### Crystals of space group C2/m that contain silicon: Poisson's ratio and Debye temperature

The table below gives the Poisson's ratio and Debye temperature of 7 crystals of space group C2/m that contain silicon, calculated with MACE-MPA-0 in MACE.

\begin{tabular}{lrr}
\hline
crystal & Poisson's ratio & elastic Debye temperature (K) \\
\hline
ZnSiO3 & 0.35 & 524 \\
In4SiO8 & 0.32 & 366 \\
YScSi2O7 & 0.31 & 593 \\
NiRuSi4 & 0.39 & 388 \\
Sc2Si2O7 & 0.30 & 680 \\
LiGaSiO4 & 0.27 & 634 \\
Mg2SiGeO6 & 0.31 & 665 \\
\hline
\end{tabular}

Crystals with a higher Poisson's ratio tend, on the whole, to have a lower Debye temperature. This does not hold for ZnSiO3 and In4SiO8. The Poisson's ratio of ZnSiO3 is higher, at 0.35 against 0.32, but its Debye temperature is higher, at 524 K against 366 K.